Computed values: maximum atomic spin moment, formation energy and volume per atom of crystals that contain cobalt

This table holds calculated maximum atomic spin moment, formation energy and volume per atom for 12 crystals that contain cobalt. The method was PBE+U, run in VASP 6.6.1. Bear in mind that the mean atomic mass is not a computed value. The formula fixes it.

```
crystal      structure  max. spin moment of an atom (μB)  mean atomic mass (u)  formation energy (eV/atom)  volume per atom (Å³)
CsCoAs3O9           P1                               2.8                 40.04                       -1.71                 16.58
CsRb2Co2F7        Fmmm                               2.8                 46.22                       -2.68                 16.86
K2CoNiF6         Fm-3m                               2.8                 30.98                       -2.68                 13.68
NaCoAg2O3     P4_2/mnm                               1.9                 49.38                       -0.90                 14.35
Co3P2O8         P2_1/c                               2.8                 28.21                       -2.18                 12.70
LuV4Co3O12        C2/m                               2.7                 37.38                       -2.28                 10.35
EuCd3Co2          Cmcm                               6.8                101.18                        0.08                 21.07
LiCoCu2F7         C2/c                               2.9                 29.63                       -2.16                 12.15
TlCoO2          Pna2_1                               2.6                 73.83                       -1.06                 15.86
Na2V2CoO7      P-42_1m                               2.7                 26.57                       -2.20                 15.27
Cs4SrCo3F12         P1                               2.8                 51.20                       -2.92                 18.79
K2Co2Si2O7       P-31m                               2.7                 28.02                       -2.25                 11.74
```

On the whole, a crystal with a larger volume per atom also has a higher mean atomic mass. This is a tendency, not a law. Na2V2CoO7 is an exception. Its volume per atom is larger than that of LuV4Co3O12 (15.27 Å³ against 10.35 Å³). Yet its mean atomic mass is lower: 26.57 u against 37.38 u. Take the averages. The 3 crystals that contain caesium come to 17.41 Å³ in volume per atom, and the rest to 14.13 Å³.